# Calculated effective electron mass, mean nearest-neighbour distance and formation energy of crystals of space group R-3m that contain oxygen

Below are 18 crystals of space group R-3m that contain oxygen with their effective electron mass, mean nearest-neighbour distance and formation energy. Every value comes from an r2SCAN calculation in VASP.

| crystal | electron mass (mₑ) | mean nearest-neighbour distance (Å) | formation energy (eV/atom) |
|---|---|---|---|
| Sr2HgB2O6 | 0.38 | 1.7094 | -2.48 |
| CaZn3O4 | 0.27 | 2.1865 | -1.93 |
| BaSrHfSnO6 | 0.40 | 2.2235 | -3.12 |
| ScAuO2 | 0.63 | 2.0658 | -2.46 |
| GaCuO2 | 0.48 | 1.8898 | -1.54 |
| Mg2Al3GaO8 | 0.37 | 1.9274 | -3.09 |
| Mg3Hg2O5 | 0.21 | 2.1835 | -1.83 |
| Cs2CdSe2O6 | 0.65 | 2.0435 | -1.43 |
| MgZn4O5 | 0.25 | 2.1241 | -1.85 |
| MgZnO2 | 0.31 | 2.1074 | -2.30 |
| LaGe2BiO6 | 0.70 | 2.0088 | -1.67 |
| Ca3ZnO4 | 0.49 | 2.3187 | -2.79 |
| Sr3P2O8 | 0.46 | 1.7583 | -3.21 |
| Al2CdSO3 | 0.30 | 2.0540 | -2.15 |
| TiGeO4 | 3.39 | 1.7480 | -2.47 |
| Mg3ZnSi2O8 | 0.37 | 1.7788 | -2.86 |
| InAgO2 | 0.31 | 2.1075 | -1.27 |
| KGaO2 | 0.34 | 2.1940 | -1.93 |

The formation energy ranges from -3.21 eV/atom for Sr3P2O8 to -1.27 eV/atom for InAgO2. No clear connection between the formation energy and the mean nearest-neighbour distance appears among these crystals.